**Crystals of space group R-3m that contain gold: degree of spin polarisation near the Fermi level, lattice parameter a and net spin moment per atom**

Here are 7 crystals of space group R-3m that contain gold. The degree of spin polarisation near the Fermi level, lattice parameter a and net spin moment per atom in each row come from PBE calculations run in the unnamed code.

```
crystal     degree of spin polarisation (%)  a (Å)  net moment per atom (μB)
FeCo2Au4                              72.75  2.817                     0.934
FeNi4Au2                              74.89  2.704                     0.756
Co2Au3                                73.94  2.823                     0.733
FeAu4                                 50.88  2.896                     0.600
NdAl4AuGe2                            69.33  4.249                     0.437
NiAu                                  67.47  2.811                     0.213
Au4Ru                                  3.85  2.873                     0.200
```

The degree of spin polarisation near the Fermi level ranges from 3.85 % for Au4Ru up to 74.89 % for FeNi4Au2. Crystals with a larger net spin moment per atom mostly have a higher degree of spin polarisation near the Fermi level too. FeCo2Au4 and FeNi4Au2 go against this. FeCo2Au4 has the larger net spin moment per atom, 0.934 μB to 0.756 μB, while its degree of spin polarisation near the Fermi level of 72.75 % is lower than the 74.89 % of FeNi4Au2.